Crystals of space group Cm that contain sulfur: Debye temperatures

The table lists the Debye temperatures of 18 crystals of space group Cm that contain sulfur, calculated with PET-MAD-S 1.6 in UPET. The mean atomic mass in the table follows from the formula rather than from the calculations.

\begin{tabular}{lrr}
\hline
crystal & elastic Debye temperature (K) & mean atomic mass (u) \\
\hline
Mg4Te3S & 206.1 & 64.0 \\
Be6TeS5 & 592.1 & 28.5 \\
Mg3Zn2CdSe3S3 & 280.8 & 54.1 \\
Hg10TeSe8S & 138.6 & 139.9 \\
Cu2GeS3 & 299.2 & 49.3 \\
Mg3Zn6Cd3Se4S8 & 273.4 & 57.3 \\
Mg2ZnSeS2 & 322.6 & 42.8 \\
Cd4TeS3 & 187.7 & 84.2 \\
Zn4HgSe2S3 & 266.2 & 71.6 \\
Zn3CdSeS3 & 284.7 & 60.5 \\
Mg10TeSe8S & 260.2 & 51.7 \\
Zn10TeSe8S & 278.4 & 72.3 \\
Cd10TeSe8S & 180.8 & 95.8 \\
Cu2HgSiSe3S & 247.2 & 78.1 \\
CdHg4Te4S & 137.6 & 145.7 \\
Zn7Te5SeS & 245.3 & 86.2 \\
Na2Bi2TeS3 & 223.2 & 86.0 \\
Al4Cd2Se5S3 & 311.7 & 58.8 \\
\hline
\end{tabular}

The Debye temperature ranges from 137.6 K for CdHg4Te4S to 592.1 K for Be6TeS5. Crystals with a higher mean atomic mass mostly have a lower Debye temperature. The tendency does not hold for Zn3CdSeS3 and Mg10TeSe8S. Although Zn3CdSeS3 has a higher mean atomic mass (60.5 u against 51.7 u), its Debye temperature is higher than that of Mg10TeSe8S (284.7 K against 260.2 K). Another exception comes from Cu2HgSiSe3S and Mg4Te3S. The mean atomic mass of Cu2HgSiSe3S is higher (78.1 u versus 64.0 u), yet Cu2HgSiSe3S has a higher Debye temperature than Mg4Te3S, with 247.2 K compared with 206.1 K. In the series Zn10TeSe8S 278.4 K, Cd10TeSe8S 180.8 K, Hg10TeSe8S 138.6 K, only one element changes, moving down its group, and the Debye temperature decreases at every step.